### Crystals of two elements: calculated volume per atom and density

The volume per atom and density of 10 crystals of two elements have been calculated with PBE+D4, using the unnamed plane-wave code. The results are collected in the following table. The values of mean atomic mass were obtained from the formula, not from the calculations.

| crystal | structure | volume per atom (Å³) | density (g/cm³) | mean atomic mass (u) |
|---|---|---|---|---|
| HfC | Imm2 | 12.39 | 12.8 | 95.25 |
| TaS | WC type | 15.20 | 11.6 | 106.50 |
| HgSe | zinc blende | 29.40 | 7.9 | 139.78 |
| MnPt | P4/mmm | 14.73 | 14.1 | 125.01 |
| MgSe | zinc blende | 26.17 | 3.3 | 51.64 |
| ZrGe | Pnma | 18.61 | 7.3 | 81.93 |
| HgTe | zinc blende | 35.02 | 7.8 | 164.09 |
| K2S | antifluorite | 33.72 | 1.8 | 36.75 |
| BaS | rock salt | 32.29 | 4.4 | 84.70 |
| NiGe | Pnma | 13.36 | 8.2 | 65.66 |

The highest density in the table is found for MnPt (14.1 g/cm³), the lowest for K2S (1.8 g/cm³). Where the volume per atom is larger, the density is mostly lower. An exception is found in HgTe and MgSe: the volume per atom of HgTe is larger (35.02 Å³ against 26.17 Å³), yet its density is higher (7.8 g/cm³ against 3.3 g/cm³). HgTe is the denser of the two, although its volume per atom is larger. This is explained by its heavier atoms: the mean atomic mass is 164.09 u for HgTe, against 51.64 u for MgSe. Since density is the mean atomic mass divided by the volume per atom, the higher mass outweighs the larger volume. A deviation of the same kind is observed for HgSe relative to ZrGe. The volume per atom of HgSe is larger, at 29.40 Å³ against 18.61 Å³, but a higher density is obtained for it (7.9 g/cm³ against 7.3 g/cm³). Although more room is taken up per atom in HgSe, its density is higher than that of ZrGe. The reason is that the atoms of HgSe are heavier on average, at 139.78 u compared with 81.93 u, and density is given by the mean atomic mass over the volume per atom.